# Calculated minimum optical phonon frequency, shear modulus and bulk modulus of crystals of space group R3m

We report here the minimum optical phonon frequency, shear modulus and bulk modulus of 13 crystals of space group R3m, as calculated at the SevenNet-0 level in SevenNet 0.13.0. The mean atomic mass is not a calculated quantity but follows directly from the chemical formula.

```
crystal	min. optical phonon at Γ (cm⁻¹)	shear modulus (GPa)	mean atomic mass (u)	bulk modulus (GPa)
Hf4TiCN4	67.58	108	83.0	264.0
Si4GeSnC4	70.41	65	35.2	147.3
MgScGaO4	115.99	61	29.0	149.0
Ti4CrFe2Co	89.29	37	51.8	201.4
AlCuO2	66.79	36	30.6	125.1
LaErAsP	71.72	35	103.0	74.0
YAgSeO	86.18	20	72.9	69.7
YAgSO	86.21	18	61.2	72.6
VSn3TeS7	42.06	14	63.3	31.6
In4CdSb4S	22.23	12	109.1	36.6
Na2Li2SeS	81.40	9	28.5	28.0
YAgTeO	76.97	7	85.1	43.5
NiSnSb2	34.18	6	105.2	49.9
```

- The shear modulus and the bulk modulus broadly increase together across the table.
- The comparison of VSn3TeS7 with NiSnSb2 runs counter to this trend. Although VSn3TeS7 has the higher shear modulus of the two (14 GPa against 6 GPa), its bulk modulus is lower (31.6 GPa against 49.9 GPa).
- Another departure from the tendency concerns Si4GeSnC4 and Ti4CrFe2Co, with shear modulus values of 65 GPa and 37 GPa and bulk modulus values of 147.3 GPa and 201.4 GPa, respectively, so that the higher shear modulus is here accompanied by the lower bulk modulus.
- Averaged over the 4 crystals that contain sulfur, the bulk modulus is 42.2 GPa. For the other crystals the mean is 124.9 GPa.